Below are the calculated Fermi velocity, volume per atom and Young's modulus of 7 crystals of three elements. All values were obtained with r2SCAN in the unnamed plane-wave code.

| crystal | structure | mean Fermi velocity (×10⁵ m/s) | volume per atom (Å³) | Young's modulus (GPa) |
|---|---|---|---|---|
| Li2TiAl | Heusler | 3.5 | 14.69 | 118.22 |
| TiAl2Rh | P-6m2 | 3.6 | 15.24 | 196.66 |
| TiInN2 | P4/mmm | 4.3 | 11.22 | 292.44 |
| NbVMo | I4mm | 4.4 | 15.56 | 67.75 |
| TaNbW2 | P4/mmm | 6.7 | 16.80 | 195.32 |
| TaAlIr2 | P4/mmm | 7.4 | 14.61 | 369.23 |
| In2TeSe | P4/mmm | 9.0 | 27.83 | 60.83 |

At 369.23 GPa, the Young's modulus of TaAlIr2 is the highest in the set. That of In2TeSe, 60.83 GPa, is the lowest. Where the volume per atom is larger, the Young's modulus is usually lower. The tendency does not hold for TiAl2Rh and Li2TiAl. The volume per atom of TiAl2Rh is larger, 15.24 Å³ against 14.69 Å³, but its Young's modulus, 196.66 GPa, is higher than that of Li2TiAl, 118.22 GPa.